**Computed lattice parameter a and band gap of crystals of space group P31m that contain phosphorus**

The table lists 14 crystals of space group P31m that contain phosphorus together with their lattice parameter a and band gap, calculated with PBE in the unnamed plane-wave code. Calculations of this kind do not establish whether all of these crystals can be made. Some of them exist only on paper.

```
crystal	a (Å)	band gap (eV)
In6Sb3AsP2	7.7378	0.00
B6Sb2PN3	5.3852	0.00
Al5GaP6	6.7322	1.71
AlB2Sb3P6	6.2456	0.00
GaIn5As3P3	7.3226	0.00
B6SbP2N3	5.1934	0.00
Ga6Sb3AsP2	7.2065	0.00
In6Sb3As2P	7.7871	0.00
Al6As5P	6.9544	1.78
GaIn5P6	7.1904	0.59
Ga5InAs3P3	6.9546	0.36
Ga6Sb3As2P	7.2577	0.00
AlGa5P6	6.7251	1.40
Al5BP6	6.5358	1.39
```

Of all crystals listed, In6Sb3As2P has the largest lattice parameter a (7.7871 Å) and B6SbP2N3 the smallest (5.1934 Å). Within this table, the band gap and the lattice parameter a show no clear relation.